A table of maximum gap near the Fermi level and maximum atomic spin moment for point defects in crystals that contain aluminium

Here we compare 7 point defects in crystals that contain aluminium by their maximum gap near the Fermi level and maximum atomic spin moment. Every value comes from an SCAN calculation in VASP 6.6.1. All calculations start from crystal structures that r2SCAN has already relaxed.

| crystal | crystal structure | defect | max. gap near the Fermi level (eV) | max. spin moment of an atom (μB) |
|---|---|---|---|---|
| YAlO3 | R32 | Hf-doped, cell of 40 atoms | 3.9 | 0.438 |
| Al3InO6 | R3 | Al vacancy (site 2 of 3), cell of 39 atoms | 3.4 | 0.551 |
| Al3InN4 | P-43m | N vacancy, cell of 31 atoms | 2.7 | 0.069 |
| ScAl2N3 | Cm | 5.56% C | 2.3 | 0.323 |
| LaAlO3 | R-3c | 25% Ru | 1.8 | 0.774 |
| ScAlN2 | R3m | Sc vacancy, cell of 27 atoms | 1.7 | 0.564 |
| AlGaIn2N4 | I-4 | 25% Cd | 0.8 | 0.247 |

We find no obvious pattern linking the maximum gap near the Fermi level to the maximum atomic spin moment across the table. Among the crystals, 3 contain oxygen. Their mean maximum gap near the Fermi level is 3.0 eV, against 1.9 eV for all the others.